Below are the density of states near the Fermi level, maximum zone-centre phonon frequency without LO shift and Fermi velocity of 10 crystals that contain tellurium. They were calculated, not measured. The method was rev-vdW-DF2, and the program was VASP 6.6.1.

```
crystal     structure  DOS within 0.2 eV of the Fermi level (states/eV per atom)  max. phonon at Γ, no LO shift (cm⁻¹)  mean Fermi velocity (×10⁵ m/s)
FeCoTe2         P-4m2                                                        0.7                                290.45                             2.8
TiTe2       CdI2 type                                                        0.5                                266.18                             4.2
CrCuTe2         P-4m2                                                        0.6                                250.36                             3.2
CoTe2       CdI2 type                                                        0.5                                216.32                             5.8
MnTe      zinc blende                                                        0.7                                181.98                             1.9
HfTe2       CdI2 type                                                        0.3                                178.19                             4.6
CdSnTeSe          R3m                                                        0.2                                169.30                             5.0
ZnSnTe2          P4mm                                                        0.4                                162.26                             5.9
SnTe2       CdI2 type                                                        0.6                                138.65                             9.1
CdTe        rock salt                                                        0.5                                 79.26                             5.6
```

Crystals with a higher maximum zone-centre phonon frequency without LO shift mostly have a lower Fermi velocity. Compare TiTe2 with MnTe. TiTe2 has the higher maximum zone-centre phonon frequency without LO shift of the two, 266.18 cm⁻¹ against 181.98 cm⁻¹. Its Fermi velocity is still higher, 4.2 ×10⁵ m/s against 1.9 ×10⁵ m/s. This pair is an exception. The highest maximum zone-centre phonon frequency without LO shift in the table belongs to FeCoTe2, with 290.45 cm⁻¹. The lowest belongs to CdTe, with 79.26 cm⁻¹.